**Crystals of space group Pmm2 that contain sulfur compared by formation energy and band gap**

For 10 crystals of space group Pmm2 that contain sulfur, the formation energy and band gap were calculated in VASP 6.6.1 at the PBEsol level and are listed below.

```
crystal,formation energy (eV/atom),band gap (eV)
BaTiSO2,-2.5835,1.379
Ta2NbPS10,-0.3868,0.000
ZrHfSO3,-2.9205,1.519
MgSnS2,-0.8988,0.000
Zr4SO7,-3.1945,1.697
Nb2S5,-0.6237,0.000
Mg3Cd3SeS5,-0.9631,0.592
MgZnHg2S4,-0.6271,0.591
Zn3HgSe2S2,-0.5795,0.649
PbSnS2,-0.4990,0.000
```

Splitting the table, the 3 crystals that contain oxygen average 1.532 eV in band gap, while the remaining ones average 0.262 eV. By and large, band gap decreases as formation energy increases across these crystals. Compare Zn3HgSe2S2 with MgSnS2. The formation energy of Zn3HgSe2S2 is higher (-0.5795 eV/atom against -0.8988 eV/atom), yet its band gap (0.649 eV) is larger than that of MgSnS2 (0.000 eV).